### Crystals with the half-Heusler structure: lattice parameter a and maximum zone-centre phonon frequency without LO shift

The table collects PET-OMat-S results from UPET for the lattice parameter a and maximum zone-centre phonon frequency without LO shift of 16 crystals with the half-Heusler structure.

| crystal | a (Å) | max. phonon at Γ, no LO shift (cm⁻¹) |
|---|---|---|
| MgCuN | 5.1446 | 338.29 |
| PtSiC | 5.4830 | 321.11 |
| VIrSi | 5.7503 | 309.69 |
| AlGaCu | 5.7821 | 248.91 |
| MnPtP | 5.8538 | 213.34 |
| PbHF | 5.9056 | 551.28 |
| VWSi | 5.9203 | 252.28 |
| TaIrSi | 5.9520 | 283.53 |
| NbFeSb | 5.9614 | 268.26 |
| TaIrGe | 6.0241 | 192.30 |
| TaIrSn | 6.2289 | 188.84 |
| NbInPt | 6.2851 | 179.23 |
| TaTlPt | 6.3216 | 164.12 |
| LuPtSb | 6.5298 | 139.74 |
| CaMgGe | 6.7957 | 213.24 |
| ThPtSn | 6.8154 | 134.46 |

- The highest maximum zone-centre phonon frequency without LO shift belongs to PbHF, with 551.28 cm⁻¹. At the other end, the maximum zone-centre phonon frequency without LO shift of ThPtSn is lowest, with 134.46 cm⁻¹.
- In most cases, the crystal with the higher maximum zone-centre phonon frequency without LO shift has the smaller lattice parameter a.
- Compared with VIrSi, PbHF has a higher maximum zone-centre phonon frequency without LO shift (551.28 cm⁻¹ against 309.69 cm⁻¹) but a larger lattice parameter a (5.9056 Å against 5.7503 Å), contrary to the trend.